**Crystals that contain cobalt and their volume per atom and density**

Below you'll find the volume per atom and density of 11 crystals that contain cobalt. Everything was calculated in VASP 6.6.1 at the r2SCAN level. The mean atomic mass is fixed by the formula alone and isn't an output of the calculations.

| crystal | structure | volume per atom (Å³) | mean atomic mass (u) | density (g/cm³) |
|---|---|---|---|---|
| CoSi | rock salt | 12.4 | 43.51 | 5.82 |
| Ce2CoH | Fd-3m | 19.0 | 85.05 | 7.43 |
| TaCo3 | Cu3Au type | 11.9 | 89.44 | 12.51 |
| CoO | zinc blende | 10.1 | 37.47 | 6.17 |
| La2FeCo2C | Immm | 17.9 | 77.26 | 7.17 |
| Y2CoS4 | spinel | 23.5 | 52.14 | 3.68 |
| ZrCo3B2 | P6/mmm | 10.1 | 48.27 | 7.90 |
| Co3Si | P6_3/mmc | 10.6 | 51.22 | 8.04 |
| CoSi | CsCl type | 10.5 | 43.51 | 6.86 |
| AlCo3 | Cu3Au type | 10.7 | 50.95 | 7.92 |
| CoIr | WC type | 12.9 | 125.58 | 16.14 |

Roughly speaking, crystals with a larger volume per atom tend to have a higher mean atomic mass too. One exception is CoSi (rock salt) against Co3Si: CoSi (rock salt) has the larger volume per atom (12.4 Å³ versus 10.6 Å³), but its mean atomic mass is lower, 43.51 u versus 51.22 u.